### Crystals that contain magnesium, calculated density, band gap, mean nearest-neighbour distance and formation energy

For 17 crystals that contain magnesium, the density, band gap, mean nearest-neighbour distance and formation energy given below were calculated with PBE, using VASP 6.6.1.

| crystal | density (g/cm³) | band gap (eV) | mean nearest-neighbour distance (Å) | formation energy (eV/atom) |
|---|---|---|---|---|
| Mg2B (rutile) | 1.867 | 0.00 | 2.338 | 0.3773 |
| Li6MgO4 (P6_3mc) | 2.107 | 4.34 | 1.912 | −1.8861 |
| Mg2PI (P3m1) | 3.345 | 1.99 | 2.663 | −0.8163 |
| MgZn2O3 (Imm2) | 4.566 | 1.42 | 1.991 | −1.8402 |
| Mg2HfTiO6 (R3m) | 4.715 | 2.03 | 1.939 | −2.7676 |
| Mg4Hf2SiSnN8 (P1) | 5.567 | 2.32 | 1.976 | −1.0282 |
| MgWO4 (P2/c) | 6.666 | 3.32 | 1.894 | −2.4463 |
| MgZnSi4O10 (Amm2) | 3.818 | 3.64 | 1.748 | −2.3933 |
| MgVAsP (P-3m1) | 4.386 | 0.00 | 2.531 | −0.4322 |
| MgZn3Pb2S6 (P4/mmm) | 5.257 | 0.00 | 2.532 | −0.5106 |
| Mg7SiN6 (Ibam) | 2.891 | 1.57 | 1.987 | −0.8103 |
| MgRuAs2 (R3m) | 4.806 | 0.00 | 2.420 | 0.0629 |
| MgZn5O6 (Cm) | 5.004 | 1.07 | 1.996 | −1.6443 |
| MgSiAs2 (R-3m) | 4.360 | 0.00 | 2.625 | −0.1160 |
| MgCd2Ag (Heusler) | 7.343 | 0.00 | 2.971 | −0.0727 |
| Mg14SiGeN12 (I222) | 3.058 | 1.50 | 2.005 | −0.7111 |
| Mg4Zr2SiSnN8 (P1) | 4.171 | 2.34 | 1.983 | −0.9908 |

Mg2B has the highest formation energy in the table, 0.3773 eV/atom. The lowest value, −2.7676 eV/atom, belongs to Mg2HfTiO6. A larger band gap tends to accompany a lower formation energy, though not in every case. Although Li6MgO4 has a larger band gap than Mg2HfTiO6 (4.34 eV and 2.03 eV), its formation energy of −1.8861 eV/atom is higher than the −2.7676 eV/atom of Mg2HfTiO6. The 6 crystals that contain oxygen have a mean formation energy of −2.1630 eV/atom, the others a mean of −0.4589 eV/atom.